## A table of ionisation energy and minimum direct gap for films with (110) faces

Each of the 9 films with (110) faces in this table has its ionisation energy and minimum direct gap from an r2SCAN calculation run in GPAW. These calculations start from structures that had already been relaxed with PBE.

| crystal | crystal structure | film | ionisation energy (eV) | minimum direct gap (eV) |
|---|---|---|---|---|
| SiGeSn2(110) | C2/m | 18.3 Å, H-capped | 4.7 | 0.595 |
| SiGe(110) | zinc blende | 6.0 Å, H-capped | 4.9 | 1.788 |
| GaCuTe2(110) | I-42d | 8.6 Å | 5.0 | 1.241 |
| InAs(110) | zinc blende | 13.1 Å | 5.1 | 0.771 |
| CsI(110) | CsCl type | 13.2 Å | 5.2 | 4.069 |
| GaAs(110) | zinc blende | 8.2 Å | 5.3 | 1.537 |
| SiSe2(110) | I-42d | 10.0 Å | 6.5 | 2.249 |
| BeS(110) | zinc blende | 8.6 Å | 6.8 | 3.715 |
| ScPO4(110) | I4_1/amd | 4.7 Å | 8.2 | 4.607 |

As a rule, though not without exceptions, the ionisation energy is higher where the minimum direct gap is larger. SiGe(110) and InAs(110) do not fit the pattern. The minimum direct gap of SiGe(110), 1.788 eV, is larger than that of InAs(110), 0.771 eV, but its ionisation energy is lower: 4.9 eV versus 5.1 eV.